### Films with (110) faces compared by work function and density of states near the Fermi level

Using SIESTA, the work function and density of states near the Fermi level of 8 films with (110) faces were calculated with LDA. The results are set out in the table below. Before these calculations, the structures were relaxed with PBEsol.

```
crystal	crystal structure	film	work function (eV)	DOS within 0.2 eV of the Fermi level (states/eV per atom)
Al2NiRu(110)	P4/mmm	8.4 Å	4.901	0.54
Mn2AlW(110)	Heusler	8.3 Å	4.814	0.89
NiPtSi(110)	half-Heusler	7.8 Å	5.161	0.53
AlNiCu(110)	I4mm	12.3 Å	4.894	0.44
Ni(110)	fcc	7.3 Å	4.373	1.88
TaVC2(110)	P4/mmm	6.5 Å	3.963	0.65
BaSrCa8(110)	P4/m	18.6 Å	1.608	1.17
Al2CoRu(110)	P4/mmm	6.2 Å	4.876	1.06
```

Looking down the column for density of states near the Fermi level, we find the highest value for Ni(110) (1.88 states/eV per atom) and the lowest for AlNiCu(110) (0.44 states/eV per atom). On the whole, the work function is smaller where the density of states near the Fermi level is higher, though the tendency is not without exceptions. The tendency has exceptions. One is Al2CoRu(110), which has a higher density of states near the Fermi level than TaVC2(110) (1.06 states/eV per atom against 0.65 states/eV per atom) but a work function of 4.876 eV, larger than the 3.963 eV of TaVC2(110).